All values below are calculated results, not measurements: maximum gap near the Fermi level and maximum atomic spin moment of 15 point defects in crystals that contain oxygen, obtained with LDA using VASP 6.6.1.

| crystal | crystal structure | defect | max. gap near the Fermi level (eV) | max. spin moment of an atom (μB) |
|---|---|---|---|---|
| HfMnO3 | R3c | Mn vacancy, cell of 39 atoms | 0.217 | 4.2 |
| MgZn2O3 | P3m1 | 12.5% Ni | 0.469 | 1.5 |
| Li7TaO6 | R3 | 14.3% Ni | 0.856 | 0.9 |
| MgZnO2 | R3m | Cu-doped, cell of 32 atoms | 0.807 | 0.5 |
| ZrO2 | P4_2/nmc | Zr vacancy, cell of 23 atoms | 3.431 | 0.5 |
| GeSnO4 | Cmmm | Ge vacancy, cell of 23 atoms | 1.664 | 0.5 |
| LaAlO3 | R-3c | 8.33% N | 2.523 | 0.5 |
| NaLiNb2O6 | R3 | Nb interstitial, cell of 41 atoms | 2.141 | 0.4 |
| ScZnInO4 | R3m | Sc vacancy, cell of 27 atoms | 1.819 | 0.4 |
| Mg2NbAlO6 | R3 | Al vacancy, cell of 39 atoms | 3.565 | 0.3 |
| NbAlO4 | Cmmm | N-doped, cell of 24 atoms | 1.143 | 0.3 |
| GaInO3 | R3c | Ga vacancy, cell of 39 atoms | 1.997 | 0.3 |
| BaSrS2O6 | Pm | 12.5% Bi | 3.867 | 0.2 |
| SiO2 | I-42d | Al-doped, +1% biaxial strain in the (001) plane, cell of 24 atoms | 5.356 | 0.1 |
| CaMoO4 | I4_1/a | 25% Ta | 3.146 | 0.1 |

Crystals with a larger maximum gap near the Fermi level tend to have a smaller maximum atomic spin moment, though not without exceptions. The Zr vacancy in ZrO2 goes against this: its maximum gap near the Fermi level is larger than that of N-doped NbAlO4 (3.431 eV against 1.143 eV), yet its maximum atomic spin moment is larger (0.5 μB against 0.3 μB). LaAlO3 with 8.33% N and the Sc vacancy in ScZnInO4 are another exception: LaAlO3 with 8.33% N has the larger maximum gap near the Fermi level (2.523 eV against 1.819 eV), yet its maximum atomic spin moment is larger (0.5 μB against 0.4 μB). Maximum gap near the Fermi level ranges from 0.217 eV for the Mn vacancy in HfMnO3 to 5.356 eV for Al-doped SiO2. 3 of the crystals contain zinc. Their mean maximum gap near the Fermi level is 1.032 eV, compared with 2.492 eV for the rest.